# Effective electron masses for a set of crystals that contain tin

This table gives the effective electron masses for 8 crystals that contain tin. The values come from calculations with r2SCAN, done in VASP. The crystal structures had been relaxed with PBE before these calculations. The column with the mean atomic mass is not a computed result. It is derived from the formula.

```
crystal             mean atomic mass (u)  electron mass (mₑ)
CdSnO3 (R32)                        55.8               0.171
SrSn2PbO6 (P4/mmm)                  62.8               0.235
SiGe2SnO8 (P2)                      35.0               0.243
MgCdSn2O6 (R3)                      47.0               0.247
Sr2HfSnO6 (P4/mmm)                  56.8               0.326
Ba4SnPbO8 (P2/m)                    71.7               0.537
TiSnPb2O6 (P4/mmm)                  67.7               0.794
TiSi2SnO8 (Pmmn)                    29.2               1.777
```

The effective electron mass ranges from 0.171 mₑ for CdSnO3 to 1.777 mₑ for TiSi2SnO8. The data give no clear trend between the effective electron mass and the mean atomic mass.